## Computed Young's modulus and elastic constant C12 across crystals that contain cobalt

The following values of Young's modulus and elastic constant C12 were calculated for 7 crystals that contain cobalt with PET-OMat-S, using UPET 0.3.1.

```json
[
  {"crystal": "InCoCu2 (P4mm)", "Young's modulus (GPa)": 80.9, "C12 (GPa)": 122.19},
  {"crystal": "CoCu (NiAs type)", "Young's modulus (GPa)": 180.0, "C12 (GPa)": 155.71},
  {"crystal": "LiInCo4Se8 (F-43m)", "Young's modulus (GPa)": 44.7, "C12 (GPa)": 60.48},
  {"crystal": "Co3Pt2Re3 (P-6m2)", "Young's modulus (GPa)": 300.7, "C12 (GPa)": 196.95},
  {"crystal": "LiCo2O4 (spinel)", "Young's modulus (GPa)": 146.6, "C12 (GPa)": 96.32},
  {"crystal": "MnFeCo6Si8 (R3)", "Young's modulus (GPa)": 293.4, "C12 (GPa)": 133.76},
  {"crystal": "NbAlCo2 (P4/mmm)", "Young's modulus (GPa)": 218.0, "C12 (GPa)": 129.96}
]
```

At 196.95 GPa, the elastic constant C12 of Co3Pt2Re3 is the highest in the set. That of LiInCo4Se8, 60.48 GPa, is the lowest. The Young's modulus is mostly higher where the elastic constant C12 is higher, though not in every case. The tendency does not hold for InCoCu2 and LiCo2O4. The elastic constant C12 of InCoCu2 is higher, 122.19 GPa against 96.32 GPa, but its Young's modulus, 80.9 GPa, is lower than that of LiCo2O4, 146.6 GPa.